What follows is a table of density, lattice parameter c and lattice parameter b for 6 crystals of space group Pmc2_1 that contain arsenic, computed with PET-MAD-S 1.6 in UPET. The mean atomic mass is not a result of the calculations. It follows directly from the formula.

```
crystal  mean atomic mass (u)  density (g/cm³)  c (Å)   b (Å)
GaInAs2                  83.6             5.43  6.858  7.2052
Ru2AsP                   77.0             8.83  5.596  6.2767
Mo2AsP                   74.4             8.00  5.833  6.4075
GaInAsN                  68.4             6.07  5.980  6.5803
Co2AsP                   55.9             7.63  5.118  5.6977
AlGaAsP                  50.7             3.89  6.480  6.7987
```

The lattice parameter c is largest for GaInAs2 (6.858 Å) and smallest for Co2AsP (5.118 Å). If you sort the crystals by lattice parameter c, they come out in exactly the same order as when sorted by lattice parameter b, with no exception. Averaged over the 3 crystals that contain gallium, the lattice parameter c is 6.439 Å. For the remaining crystals the mean is 5.516 Å.